This table collects 14 crystals that contain antimony together with their volume per atom and density. The values come from calculations with PBEsol, run in CP2K 2026.2. One column is different from the rest: the mean atomic mass follows from the formula and is not a calculated result.

| crystal | structure | volume per atom (Å³) | density (g/cm³) | mean atomic mass (u) |
|---|---|---|---|---|
| Ge3Sb4 | I-43d | 24.672 | 6.778 | 100.7 |
| Ta6AlSb | Pm-3 | 17.765 | 14.423 | 154.3 |
| CoSb2 | P2_1/c | 20.470 | 8.178 | 100.8 |
| AlGaIn2Sb2As2 | Cm | 29.034 | 5.145 | 90.0 |
| Na3SbSe4 | I-43m | 26.323 | 3.995 | 63.3 |
| SrSb | P-62m | 36.982 | 4.701 | 104.7 |
| WSbO4 | I4_1/a | 13.362 | 7.655 | 61.6 |
| Ba4BiSb | Cmmm | 44.297 | 5.498 | 146.7 |
| CaZnCdSb2 | P3m1 | 27.201 | 5.633 | 92.3 |
| GaAlSb2 | P3m1 | 29.670 | 4.760 | 85.1 |
| PbSbClO2 | Cmcm | 19.339 | 6.808 | 79.3 |
| ScZnSb | half-Heusler | 22.163 | 5.797 | 77.4 |
| Ga7Sb3As3P | P1 | 25.146 | 5.231 | 79.2 |
| AlIn4SbAs4 | Cm | 28.980 | 5.201 | 90.8 |

Of all the crystals in the table, Ta6AlSb has the highest density, 14.423 g/cm³, and Na3SbSe4 has the lowest, 3.995 g/cm³. Crystals with a larger volume per atom mostly have a lower density. Ba4BiSb and Na3SbSe4 go against this. With 44.297 Å³, Ba4BiSb has the larger volume per atom (for Na3SbSe4 it is 26.323 Å³), but the density of Ba4BiSb, 5.498 g/cm³, is higher than that of Na3SbSe4, 3.995 g/cm³. Ba4BiSb has the larger volume per atom but also the heavier atoms, 146.7 u on average compared with 63.3 u for Na3SbSe4. The heavier atoms explain why Ba4BiSb ends up the denser of the two.